Calculated volume per atom and density of crystals with the hcp structure

Calculations with PBEsol+D3(BJ) in VASP 6.6.1 provide the volume per atom and density of the 15 crystals with the hcp structure gathered in the table below.

\begin{tabular}{lrr}
\hline
crystal & volume per atom (Å³) & density (g/cm³) \\
\hline
Li & 18.1 & 0.6 \\
Na & 33.1 & 1.2 \\
Be & 7.5 & 2.0 \\
Ti & 15.8 & 5.0 \\
In & 24.3 & 7.8 \\
Zn & 13.4 & 8.1 \\
Sb & 24.7 & 8.2 \\
Cd & 20.1 & 9.3 \\
Co & 10.1 & 9.7 \\
Ag & 16.0 & 11.2 \\
Tl & 27.0 & 12.6 \\
Hf & 20.8 & 14.3 \\
Hg & 21.8 & 15.3 \\
Ta & 17.6 & 17.1 \\
Ir & 13.7 & 23.3 \\
\hline
\end{tabular}

- Among these crystals the density is highest for Ir, at 23.3 g/cm³, and lowest for Li, at 0.6 g/cm³.
- If one sets the volume per atom against the density, no consistent pattern emerges for these crystals.
- The density of a crystal is the mean atomic mass divided by the volume per atom. With the mass in u and the volume in Å³, multiplying this ratio by 1.6605 gives the density in g/cm³.
- Zn and Sb have nearly the same density, 8.1 g/cm³ and 8.2 g/cm³, but their volumes per atom differ clearly, at 13.4 Å³ and 24.7 Å³.